For 12 point defects in crystals that contain platinum, the defect formation energy and density of states near the Fermi level were calculated with r2SCAN, using VASP 6.6.1, and are listed in the table.

| crystal | crystal structure | defect | defect formation energy (eV) | DOS within 0.4 eV of the Fermi level (states/eV per atom) |
|---|---|---|---|---|
| PtSi | Pnma | Si interstitial, cell of 33 atoms | 5.24 | 0.3 |
| MnPt5P | P4/mmm | Mn vacancy, cell of 27 atoms | 3.10 | 0.5 |
| LiCdPtSn | F-43m | Sn-on-Pt antisite, cell of 32 atoms | 2.75 | 0.2 |
| Pt8Si3Ge | C2/m | Ge-on-Pt antisite (next to 2 Ge, 6 Pt and 2 Si), cell of 24 atoms | 2.63 | 0.3 |
| CoNiPt2Si4 | Pm | Si vacancy (site 2 of 4), cell of 31 atoms | 2.37 | 0.3 |
| PtRu2 | R32 | Ru vacancy (next to 4 Pt and 8 Ru), cell of 23 atoms | 1.54 | 1.1 |
| AuPt | R-3m | Pt vacancy, cell of 31 atoms | 1.28 | 0.6 |
| Ti3PtSi4 | Pm | Si vacancy (site 3 of 4), cell of 31 atoms | 0.76 | 0.5 |
| Tl2Pt | I4/mcm | H interstitial, cell of 25 atoms | 0.43 | 0.4 |
| TiPt7Si8 | Pm | Ti-on-Pt antisite (site 3 of 7), cell of 32 atoms | 0.37 | 0.3 |
| NiCu9Pt2 | Cmmm | B interstitial, cell of 25 atoms | 0.35 | 0.3 |
| PdPtSi | I-4m2 | Pd-on-Pt antisite, cell of 24 atoms | 0.26 | 0.4 |

The density of states near the Fermi level does not follow the defect formation energy in any clear way across this set. At 5.24 eV, the defect formation energy of the Si interstitial in PtSi is the highest in the set. At the other end is the Pd-on-Pt antisite in PdPtSi, with 0.26 eV. The defects are neutral, and their energies are for atoms exchanged with the pure elements.